# Crystals that contain indium, with calculated band gaps

Values of band gaps for 6 crystals that contain indium. They were calculated in the unnamed plane-wave code with r2SCAN+D4. Geometries were not relaxed here. They were taken from a relaxation with PBEsol. The column for mean atomic mass is not computed. It is taken from the chemical formula.

| crystal | structure | mean atomic mass (u) | band gap (eV) |
|---|---|---|---|
| InF3 | R-3c | 43 | 5.097 |
| GaIn3N4 | R3m | 59 | 0.147 |
| AlIn4Sb2P3 | R3m | 82 | 0.000 |
| AlGa3In2Sb6 | Cm | 100 | 0.273 |
| Al2In3As2P3 | R3m | 64 | 1.235 |
| GaIn2Sb2As | Imm2 | 103 | 0.000 |

Crystals that contain antimony number 3. On average their band gap is 0.091 eV. For the remaining crystals it is 2.160 eV. The mean atomic mass mostly runs against the band gap. A larger band gap tends to mean a lower mean atomic mass. AlGa3In2Sb6 goes against this: its band gap is larger than that of GaIn3N4 (0.273 eV against 0.147 eV), yet its mean atomic mass is higher (100 u against 59 u).